We calculated the formation energy, density and mean nearest-neighbour distance of 14 crystals that contain calcium at the PBE level with VASP. The values are listed in the table below. The mean atomic mass is fixed by the chemical formula and is therefore not a result of the calculations.

```
crystal	structure	formation energy (eV/atom)	density (g/cm³)	mean atomic mass (u)	mean nearest-neighbour distance (Å)
Ca2VFeO6	P4/mmm	-2.376	4.3	28	2.026
Ca2ZnBN3	I4/mmm	-0.701	3.4	28	1.837
Ca2ZrTiO6	C2/m	-3.218	4.2	32	2.064
SrCa3Mg8	P3m1	-0.106	1.9	34	3.284
Sr3CaF8	Pm-3m	-3.927	3.9	38	2.463
CaYCuAgO5	P4mm	-1.644	5.2	42	2.116
Ca3GeS	Pm-3m	-0.936	2.6	45	2.848
Ca2PbP2	P-4m2	-0.686	4.3	70	2.958
Ca2Mg4Bi3P	Cm	-0.617	4.9	84	2.858
CaPt3O4	Pm-3n	-1.077	11.4	86	2.130
Ca2Hg2CS	P-6	-0.110	6.8	88	2.791
CaOs4Sb12	Im-3	-0.114	9.0	133	2.705
CaAg2Pt3	Cmmm	-0.348	11.8	140	2.761
CaTl3	Cu3Au type	-0.228	9.2	163	3.462
```

The mean nearest-neighbour distance ranges from 1.837 Å for Ca2ZnBN3 to 3.462 Å for CaTl3. There is a broad tendency for the mean nearest-neighbour distance to increase with the formation energy: entries with a higher formation energy mostly show a larger mean nearest-neighbour distance. Ca2ZnBN3 and Sr3CaF8 depart from this trend: Ca2ZnBN3 has the higher formation energy (-0.701 eV/atom against -3.927 eV/atom), yet its mean nearest-neighbour distance is smaller (1.837 Å against 2.463 Å).

As is typical of PBE, the calculated volumes are expected to be a little too large and the densities correspondingly a little too low.